## Computed values of ionisation energy and electron affinity for films that contain zirconium

For 10 films that contain zirconium, the table gives the ionisation energy and electron affinity as calculated with PBEsol in SIESTA. The geometries come from an earlier relaxation with r2SCAN.

```
crystal           crystal structure    film  ionisation energy (eV)  electron affinity (eV)
Zr2HfS6(11-20)                P-3m1   4.7 Å                     5.2                     4.9
Zr2TaSiC4(11-20)               P3m1   6.8 Å                     3.0                     2.9
ZrSiSe(100)                  P4/nmm   7.2 Å                     4.6                     4.5
ZrSeO(100)                   P4/nmm   7.3 Å                     5.1                     3.9
ZrSiGe2O8(100)                 Cmmm   9.3 Å                     6.9                     5.9
BaZrS3(100)                    Pnma   3.5 Å                     4.6                     4.0
ZrHfSe4(010)                 P2_1/m   5.9 Å                     4.9                     4.3
ZrSiO4(110)                I4_1/amd   7.0 Å                     7.7                     3.7
ZrO2(100)                    Pca2_1  10.5 Å                     7.2                     3.7
ZrHfO4(010)                      Pc  15.1 Å                     6.9                     3.4
```

Of the crystals in the table, ZrSiGe2O8(100) has the largest electron affinity, 5.9 eV, and Zr2TaSiC4(11-20) the smallest electron affinity, 2.9 eV. Knowing the electron affinity of a crystal here says little about its ionisation energy.